Calculated mean nearest-neighbour distance, band gap and density of crystals that contain magnesium

Listed in this table are 6 crystals that contain magnesium, together with their mean nearest-neighbour distance, band gap and density. All values were calculated with PBEsol using Quantum ESPRESSO.

\begin{tabular}{lrrrr}
\hline
crystal & structure & mean nearest-neighbour distance (Å) & band gap (eV) & density (g/cm³) \\
\hline
LaMgTl & P-62m & 3.103 & 0.000 & 7.4 \\
MgSc & CsCl type & 3.085 & 0.000 & 2.5 \\
MgCd2O3 & P-3m1 & 2.246 & 0.586 & 7.0 \\
LaMgInO4 & I4mm & 2.008 & 1.518 & 6.5 \\
MgZn2CdSi2O8 & C2 & 1.748 & 2.584 & 4.5 \\
Ca2MgWO6 & Fm-3m & 2.076 & 2.887 & 5.5 \\
\hline
\end{tabular}

Taken as a whole, the table shows a smaller band gap for crystals whose mean nearest-neighbour distance is larger. An exception is found in Ca2MgWO6 and LaMgInO4. The mean nearest-neighbour distance of Ca2MgWO6 is larger (2.076 Å against 2.008 Å), but its band gap, at 2.887 eV, is larger than that of LaMgInO4, at 1.518 eV.